Calculated values of density and maximum zone-centre phonon frequency without LO shift for 7 crystals that contain tellurium follow. Method: rev-vdW-DF2. Program: CP2K.

```
crystal	density (g/cm³)	max. phonon at Γ, no LO shift (cm⁻¹)
Zn2AlAuTe4 (I-42m)	5.95	295
HgTe (zinc blende)	7.35	104
SnBiSbTe4 (R3m)	6.57	154
In2TeSe (R3m)	5.39	204
HgZnTe2 (R3m)	6.53	164
Zn2AlAgTe4 (I-42m)	5.29	295
As2Te2S (R3m)	5.71	216
```

A higher density tends to go with a lower maximum zone-centre phonon frequency without LO shift. The tendency fails for Zn2AlAuTe4 compared with In2TeSe: density 5.95 g/cm³ against 5.39 g/cm³, yet maximum zone-centre phonon frequency without LO shift 295 cm⁻¹ against 204 cm⁻¹, so its maximum zone-centre phonon frequency without LO shift is higher despite its higher density. The highest density belongs to HgTe (7.35 g/cm³), the lowest density to Zn2AlAgTe4 (5.29 g/cm³).